**Computed maximum atomic spin moment and maximum gap near the Fermi level of point defects in crystals that contain platinum**

We calculated the maximum atomic spin moment and maximum gap near the Fermi level of 7 point defects in crystals that contain platinum with r2SCAN, using VASP, and collected the results in the table below. Prior to these calculations, the structures were relaxed with PBE.

| crystal | crystal structure | defect | max. spin moment of an atom (μB) | max. gap near the Fermi level (eV) |
|---|---|---|---|---|
| CdPtF6 | R-3 | Bi-doped, cell of 32 atoms | 0.2 | 2.102 |
| CaPtB2O6 | R-3 | Sb-doped, cell of 40 atoms | 0.2 | 2.272 |
| Rb2PtS2 | Immm | Pt vacancy, cell of 34 atoms | 0.2 | 1.426 |
| CaPtO3 | Cmcm | Ca-on-Pt antisite, cell of 30 atoms | 0.3 | 1.106 |
| K2PtBr4 | P4/mmm | Pt-on-Br antisite, +2.4% biaxial strain in the (001) plane, cell of 28 atoms | 0.7 | 0.715 |
| Ti2Pt2SiGe | R3m | V-doped, −0.8% biaxial strain in the (0001) plane, cell of 24 atoms | 1.5 | 0.318 |
| TiPtSi | half-Heusler | 12.5% Mn | 3.8 | 0.470 |

The data showed a general tendency for the maximum atomic spin moment to be smaller where the maximum gap near the Fermi level was larger. The comparison of TiPtSi with 12.5% Mn with V-doped Ti2Pt2SiGe ran counter to this: a maximum gap near the Fermi level of 0.470 eV against 0.318 eV came with a maximum atomic spin moment of 3.8 μB against 1.5 μB, so the maximum atomic spin moment of TiPtSi with 12.5% Mn was larger.